**Point defects in crystals that contain yttrium compared by change in volume per atom and maximum gap near the Fermi level**

Here are 17 point defects in crystals that contain yttrium. Their change in volume per atom and maximum gap near the Fermi level were calculated with PBE in VASP.

```
crystal	crystal structure	defect	change in volume (%)	max. gap near the Fermi level (eV)
Cs2NaYF6	Fm-3m	8.33% S	8.475	3.8
LaY5O9	Cm	20% Sr	5.152	3.8
LaYTa2O8	P2	Cl-doped, cell of 24 atoms	5.136	3.7
YScAlN3	P3m1	S-doped, cell of 24 atoms	3.918	0.3
KYS2	R-3m	12.5% As	2.078	1.5
YAgO2	P6_3/mmc	Cd-doped, +1.2% biaxial strain in the (0001) plane, cell of 32 atoms	0.947	1.8
Y3Sc2In3N8	Pm	Zr-doped, cell of 32 atoms	0.759	1.1
YAl2BiO6	R32	Sr-doped, cell of 40 atoms	0.679	2.6
YSc2AlN4	C2/m	25% Zr, +1% biaxial strain in the (100) plane	0.202	0.4
CsY2AsC	P4mm	8.33% Ca, +1% biaxial strain in the (001) plane	-0.002	0.5
CsYCdSe3	Cmcm	25% Al	-0.012	2.1
YAlInN3	P3m1	O-doped, cell of 24 atoms	-0.031	1.6
YSc2Al2N5	R3m	O-doped, cell of 40 atoms	-0.239	0.4
YBiO4	I4_1/amd	Lu-doped, cell of 24 atoms	-0.753	2.1
YAlGaN3	Cm	16.7% Zr	-1.000	2.1
CaY2Se4	spinel	Sc-doped, cell of 28 atoms	-1.401	2.0
KYF4	R-3m	Na-doped, cell of 24 atoms	-3.170	7.0
```

There is no clear relation between the maximum gap near the Fermi level and the change in volume per atom in this table. The change in volume per atom ranges from -3.170 % for Na-doped KYF4 to 8.475 % for Cs2NaYF6 with 8.33% S.